On the elastic constant C12 and elastic constant C44 of crystals that contain silicon

This section records the elastic constant C12 and elastic constant C44 calculated for 13 crystals that contain silicon. All values came from PET-MAD-S 1.6 calculations carried out in UPET 0.3.1.

| crystal | C12 (GPa) | C44 (GPa) |
|---|---|---|
| Si7Ge3 (R3m) | 49 | 45.4 |
| Si6GeSn3 (R3m) | 43 | 33.0 |
| LuRu3Si2 (P6/mmm) | 112 | 118.3 |
| SrSi2 (P4_332) | 52 | 40.9 |
| VSiGe (I4mm) | 120 | 190.8 |
| Si5GeSn2 (P3m1) | 45 | 31.6 |
| RuSi (P2_13) | 133 | 96.7 |
| HfSi2C3 (P3m1) | 93 | 29.5 |
| Cu2HgSiSe4 (I-42m) | 55 | 34.8 |
| SrZnSi3 (I4mm) | 62 | 51.5 |
| WSiGe (I4mm) | 108 | 151.9 |
| Si3N4 (P31c) | 134 | 131.4 |
| TaVSi2 (R-3m) | 84 | 121.5 |

Of the crystals in the table, Si3N4 had the highest elastic constant C12, at 134 GPa, and Si6GeSn3 the lowest, at 43 GPa. A higher elastic constant C44 was usually found in the crystals whose elastic constant C12 was higher. This tendency did not hold for HfSi2C3 and Si7Ge3. Although HfSi2C3 had the higher elastic constant C12 (93 GPa against 49 GPa), its elastic constant C44 of 29.5 GPa was lower than the 45.4 GPa of Si7Ge3.